## Calculated effective hole mass, band gap and formation energy for crystals of space group Cmcm

For 11 crystals of space group Cmcm the calculated effective hole mass, band gap and formation energy are given below. The calculations used r2SCAN and were run in VASP 6.6.1. The mean atomic mass needs no calculation, since it follows from the formula of each crystal.

```
crystal,hole mass (mₑ),band gap (eV),formation energy (eV/atom),mean atomic mass (u)
CrAsO4,2.2,1.44,-1.777,31.82
CaZrO3,1.0,4.15,-3.610,35.86
SrMgO2,1.3,4.38,-2.915,35.98
CaTeO4,3.1,2.95,-1.841,38.61
Y3NbO7,2.0,3.32,-3.686,42.87
Ag2SiO3,1.2,1.30,-1.571,48.64
BaZr2PbO6,0.8,3.48,-3.195,62.30
SrPtS2O,2.0,0.46,-1.182,72.56
CsYHgSe3,0.5,1.84,-1.460,109.89
TlGeI3,0.4,1.86,-0.624,131.54
TlAgTe,0.4,0.71,-0.251,146.62
```

In most pairs of crystals, the one with the larger effective hole mass has the lower mean atomic mass. Compare SrPtS2O and CaZrO3: effective hole mass 2.0 mₑ and 1.0 mₑ, mean atomic mass 72.56 u and 35.86 u. Here the crystal with the larger effective hole mass has the higher mean atomic mass, against the trend. The mean effective hole mass is 1.7 mₑ for the 8 crystals that contain oxygen and 0.4 mₑ for the rest.

The calculations do not establish that each of these crystals can be made. Some of them are, for now, only on paper.